## Results for films that contain magnesium: band gap and surface energy

The table lists the band gap and surface energy of 10 films that contain magnesium, which we calculate with PBEsol in Quantum ESPRESSO 7.5.

\begin{tabular}{lrrrr}
\hline
crystal & crystal structure & film & band gap (eV) & surface energy (J/m²) \\
\hline
MgAl4(001) & C2/m & 12.5 Å & 0.000 & 1.16 \\
MgAu(110) & CsCl type & 4.6 Å & 0.000 & 0.97 \\
Mg3BN3(110) & P4/mmm & 4.4 Å & 0.976 & 0.82 \\
MgHg2SeS2(100) & I-4m2 & 8.4 Å & 1.008 & 0.31 \\
MgCd3Te2S2(11-20) & R3m & 6.5 Å & 1.682 & 0.33 \\
MgZnHgTe3(100) & Imm2 & 4.5 Å & 1.709 & 0.24 \\
Mg2Zn2Te3S(010) & Cm & 10.6 Å & 2.027 & 0.30 \\
MgTe(10-10) & wurtzite & 15.8 Å & 2.414 & 0.33 \\
CaMgS2(11-20) & R-3m & 3.8 Å & 2.648 & 0.73 \\
Mg2SnO4(010) & Pbam & 4.9 Å & 2.964 & 1.10 \\
\hline
\end{tabular}

We find no clear connection between the surface energy and the band gap here. The 4 crystals that contain tellurium have a mean surface energy of 0.30 J/m², and the others have one of 0.85 J/m².